Calculated quantities: Young's modulus and longitudinal speed of sound. Set: 10 crystals of four elements. Method: PET-OMat-S. Program: UPET.

\begin{tabular}{lrr}
\hline
crystal & Young's modulus (GPa) & longitudinal speed of sound (km/s) \\
\hline
Ti3V2C2N3 (R3m) & 388.18 & 9.3 \\
Zr4Ta2NiGe2 (Amm2) & 175.60 & 5.0 \\
AlIn6As5N2 (Cm) & 76.83 & 4.3 \\
Zn3Cd3TeS5 (P3m1) & 49.82 & 4.1 \\
AlIn7Sb2N6 (Pm) & 62.23 & 3.5 \\
NiCu4AgBi2 (Pm) & 69.21 & 3.5 \\
NiAuPdSn (P3m1) & 46.81 & 3.3 \\
In8Co2AgAu (P422) & 42.93 & 3.1 \\
In2Au2SnSb (R3m) & 18.34 & 2.8 \\
CsBiP2Se6 (P2\_1) & 10.53 & 1.9 \\
\hline
\end{tabular}

The largest value of Young's modulus is found for Ti3V2C2N3, the smallest for CsBiP2Se6. The two values are 388.18 GPa and 10.53 GPa. Crystals with a higher longitudinal speed of sound mostly have a higher Young's modulus as well. The tendency does not hold for Zn3Cd3TeS5 compared with NiCu4AgBi2. Although the longitudinal speed of sound of Zn3Cd3TeS5 is higher (4.1 km/s against 3.5 km/s), its Young's modulus, 49.82 GPa, is lower than the 69.21 GPa of NiCu4AgBi2. Splitting the table into the 3 crystals that contain nitrogen and the remainder gives mean Young's moduli of 175.75 GPa and 59.03 GPa, respectively.